Below are the work function, band gap and surface energy of 6 films that contain nitrogen. Each value comes from a WC calculation carried out in SIESTA.

```
crystal         crystal structure    film  work function (eV)  band gap (eV)  surface energy (J/m²)
ScInN2(110)                P4/mmm   6.8 Å               3.862            0.0                    1.1
SrLi4N2(110)             I4_1/amd   4.0 Å               2.376            0.0                    1.6
FeN(110)              zinc blende  10.5 Å               4.891            0.0                    1.8
MgZn2N2(11-20)              P-3m1   5.0 Å               4.512            0.0                    2.2
ZrN(10-10)              NiAs type   5.5 Å               2.722            0.0                    2.4
TiMoN(110)                 I4_1md   5.9 Å               3.152            0.0                    3.1
```

Among these crystals, ScInN2(110) has the lowest surface energy, 1.1 J/m², and TiMoN(110) the highest, 3.1 J/m². Sorting the crystals by surface energy leaves their work function without any recognisable pattern.